The Young's modulus and minimum optical phonon frequency of 8 crystals that contain sulfur were obtained from PBE calculations performed with GPAW and are collected in the table.

```
crystal       structure  Young's modulus (GPa)  min. optical phonon at Γ (cm⁻¹)
Ge2SeS           P4/mmm                    111                           -130.8
Zn3Be3Se2S4          Cm                    106                             89.8
Lu2ZnS4          spinel                     83                             48.7
LiGaSeS      I2_12_12_1                     51                             86.2
AlAgSeS      I2_12_12_1                     50                             23.0
Cd3TeSeS           Imm2                     41                             36.0
LiInS2             P3m1                     38                             60.8
HfTl2As2S6          P-3                     35                             30.9
```

No systematic dependence of the minimum optical phonon frequency on the Young's modulus can be discerned from these data. The extremes of the Young's modulus are given by Ge2SeS with 111 GPa at the upper end and by HfTl2As2S6 with 35 GPa at the lower end.

By convention, imaginary frequencies are listed in the table with a negative sign, and a structure for which they appear is not stable in this form.